The minimum direct gap and density shown for these 10 crystals of space group Cm that contain nitrogen are calculated values, obtained with PBEsol in Quantum ESPRESSO. The mean atomic mass is not a calculated result. It follows directly from the chemical formula.

| crystal | minimum direct gap (eV) | mean atomic mass (u) | density (g/cm³) |
|---|---|---|---|
| Sc3AlIn2N6 | 1.45 | 39.63 | 5.877 |
| Ga2AsN | 0.41 | 57.09 | 5.766 |
| Ga3AlN4 | 2.38 | 36.52 | 5.436 |
| YAl2Ga2InN6 | 1.70 | 40.10 | 5.236 |
| YAlGaN3 | 2.41 | 37.94 | 4.812 |
| Ga3B3AsN5 | 0.56 | 32.21 | 4.796 |
| ScAl2InN4 | 2.39 | 33.72 | 4.461 |
| Al4InBN6 | 2.36 | 26.47 | 4.223 |
| Al2GaB3N6 | 4.13 | 20.01 | 3.996 |
| Al3B5N8 | 3.13 | 15.44 | 3.405 |

- Across the table, densities run from 3.405 g/cm³ for Al3B5N8 to 5.877 g/cm³ for Sc3AlIn2N6.
- As a rule, though not without exceptions, the mean atomic mass is higher where the density is higher.
- The rule does not hold for every pair. Sc3AlIn2N6 has a higher density than Ga2AsN (5.877 g/cm³ against 5.766 g/cm³), yet a lower mean atomic mass (39.63 u against 57.09 u).
- To get the density in g/cm³, take the mean atomic mass in u, divide it by the volume per atom in Å³, and multiply the result by 1.6605.
- A mean density of 4.105 g/cm³ for the 4 crystals that contain boron stands against 5.265 g/cm³ for all the others.